Here we look at 12 crystals of two elements. Their mean nearest-neighbour distance, Fermi velocity and formation energy were calculated with LDA, using SIESTA, and are collected in the table.

```
crystal               mean nearest-neighbour distance (Å)  mean Fermi velocity (×10⁵ m/s)  formation energy (eV/atom)
In2Au (antifluorite)                               2.7997                          11.787                       -0.23
InPd (CsCl type)                                   2.7967                          10.036                       -0.54
Ir2P (antifluorite)                                2.3875                           9.683                       -0.42
PdSi (CsCl type)                                   2.6083                           8.985                       -0.35
InAs (rock salt)                                   2.8201                           8.563                       -0.10
TaPd (P4/mmm)                                      2.7547                           5.395                       -0.35
ZrTe2 (CdI2 type)                                  2.8695                           5.361                       -0.92
LiO (P4_2/mmc)                                     1.8776                           4.693                       -1.41
TiTa (R-3m)                                        2.8776                           4.349                        0.17
NiSe (NiAs type)                                   2.4475                           4.181                       -0.19
HfTa3 (P-6m2)                                      2.8748                           3.990                        0.30
ZrAg (R-3m)                                        2.9317                           3.875                        0.04
```

As a rule, the formation energy and the mean nearest-neighbour distance rise together here, although the rule need not hold for every pair. A case that runs against it is NiSe, whose formation energy of -0.19 eV/atom exceeds the -0.92 eV/atom of ZrTe2, while its mean nearest-neighbour distance of 2.4475 Å is smaller than the value for ZrTe2, 2.8695 Å. Of the crystals in the table, 3 contain tantalum. Their mean formation energy is 0.04 eV/atom, compared with -0.46 eV/atom for all the others. In this set, no crystal has a formation energy above that of HfTa3 (0.30 eV/atom), and none has one below that of LiO (-1.41 eV/atom).